**A survey of crystals that contain indium by calculated mean nearest-neighbour distance, density and formation energy**

The table below collects the calculated mean nearest-neighbour distance, density and formation energy of 10 crystals that contain indium, obtained with PET-OMAD-S in UPET 0.3.1.

\begin{tabular}{lrrr}
\hline
crystal & mean nearest-neighbour distance (Å) & density (g/cm³) & formation energy (eV/atom) \\
\hline
InCu (CsCl type) & 2.7865 & 8.89 & 0.1445 \\
AlIn3 (Cu3Au type) & 3.2147 & 6.56 & 0.1106 \\
In8CdAu (C222) & 2.8404 & 8.15 & -0.0363 \\
In2GeTe4 (I-4m2) & 2.8728 & 6.54 & -0.1176 \\
In2AsP (F-43m) & 2.5732 & 5.20 & -0.1946 \\
In5AsP4 (I-4m2) & 2.5577 & 4.94 & -0.2002 \\
GaIn3As3P (Pmm2) & 2.5155 & 5.34 & -0.2173 \\
GaIn3P4 (R3m) & 2.4720 & 4.64 & -0.2288 \\
InTlPt (half-Heusler) & 2.7992 & 12.64 & -0.2347 \\
Al2GaIn3P6 (P1) & 2.4043 & 3.98 & -0.3484 \\
\hline
\end{tabular}

Crystals with a higher formation energy mostly have a larger mean nearest-neighbour distance as well. Against this tendency, InCu has a higher formation energy than In2GeTe4 (0.1445 eV/atom against −0.1176 eV/atom) but a smaller mean nearest-neighbour distance (2.7865 Å against 2.8728 Å).